## Crystals that contain indium, computed density and volume per atom

Calculated values of density and volume per atom for 13 crystals that contain indium follow. Method: MACE-MPA-0. Program: MACE 0.3.16. Mean atomic mass is taken from the formula, not from the calculations.

| crystal | structure | density (g/cm³) | volume per atom (Å³) | mean atomic mass (u) |
|---|---|---|---|---|
| InTlIBr | P4mm | 5.89 | 37.06 | 131.50 |
| Al2GaIn9As12 | Cm | 5.06 | 28.11 | 85.67 |
| In3SbAsN | Cm | 5.95 | 25.84 | 92.52 |
| InAg2Sb | Pmma | 7.71 | 24.37 | 113.08 |
| Al3InAs3P | Pm | 3.89 | 24.10 | 56.44 |
| Al4In2As3P3 | Cm | 3.81 | 23.78 | 54.60 |
| Ga2InP3 | I-4m2 | 4.22 | 22.78 | 57.86 |
| InCuO | P-42m | 6.01 | 17.89 | 64.79 |
| LiIn2Ir | Heusler | 10.16 | 17.52 | 107.20 |
| Al2GaIn5N8 | Pm | 6.02 | 13.96 | 50.62 |
| In2O3 | Pbca | 7.09 | 13.01 | 55.53 |
| GaIn2N3 | I4/mmm | 7.87 | 12.00 | 56.90 |
| GaInO3 | Pnma | 7.06 | 10.93 | 46.51 |

For InTlIBr the volume per atom is 37.06 Å³, the largest volume per atom listed. For GaInO3 it is 10.93 Å³, the smallest volume per atom listed. In most cases, the volume per atom is larger where the mean atomic mass is higher. LiIn2Ir runs against this: its mean atomic mass is higher than that of Al3InAs3P (107.20 u against 56.44 u), yet its volume per atom is smaller (17.52 Å³ against 24.10 Å³). Al3InAs3P (56.44 u) and In2O3 (55.53 u) match in mean atomic mass. Their volume per atom differs: 24.10 Å³ for Al3InAs3P, 13.01 Å³ for In2O3. Of the listed crystals, 3 contain oxygen. Their mean volume per atom is 13.94 Å³, against 22.95 Å³ for the remainder.

Whether each crystal can actually be made is not settled by these calculations. Some are known only on paper.